**Crystals of space group R-3m that contain nitrogen: band gap, effective hole mass and effective electron mass**

The table lists the band gap, effective hole mass and effective electron mass of 12 crystals of space group R-3m that contain nitrogen, as calculated with PBE in SIESTA 5.4.2. The geometries were taken from an earlier relaxation with PBEsol. The column of mean atomic mass is taken from the formulae and does not depend on the calculations.

| crystal | band gap (eV) | mean atomic mass (u) | hole mass (mₑ) | electron mass (mₑ) |
|---|---|---|---|---|
| Al4InN5 | 2.9 | 29.3 | 0.847 | 0.49 |
| SiGe5N8 | 2.2 | 35.9 | 0.763 | 0.40 |
| ScAl2InN4 | 1.5 | 33.7 | 0.683 | 0.48 |
| Y2AlIn2N5 | 1.4 | 50.4 | 0.625 | 0.38 |
| Sc2AlInN4 | 1.4 | 36.0 | 0.634 | 0.51 |
| ScAl2GaN4 | 1.2 | 28.1 | 0.690 | 0.47 |
| Y2In3N5 | 1.2 | 59.2 | 0.729 | 0.15 |
| Sc2Al2InN5 | 0.9 | 32.9 | 0.622 | 0.41 |
| Y4InN5 | 0.7 | 54.0 | 0.457 | 0.31 |
| YScGa2N4 | 0.7 | 41.2 | 0.483 | 0.31 |
| Y2Al3N5 | 0.5 | 32.9 | 0.426 | 0.35 |
| Sc4InN5 | 0.5 | 36.5 | 0.398 | 0.37 |

A general tendency is observed for the effective hole mass and the band gap to rise together. The tendency is not followed by ScAl2GaN4 and Y2AlIn2N5. Although the effective hole mass of ScAl2GaN4 is larger (0.690 mₑ against 0.625 mₑ), its band gap is smaller than that of Y2AlIn2N5 (1.2 eV against 1.4 eV).

A similar exception is presented by Y2In3N5 in comparison with ScAl2InN4. Although a larger effective hole mass is computed for Y2In3N5 (0.729 mₑ, against 0.683 mₑ for ScAl2InN4), a band gap of 1.2 eV is obtained, which is smaller than the value of 1.5 eV for ScAl2InN4. Crystals that contain yttrium, 5 in number, average 0.9 eV in band gap, while the remaining crystals average 1.5 eV.

It is usual for PBE to give band gaps smaller than the measured values.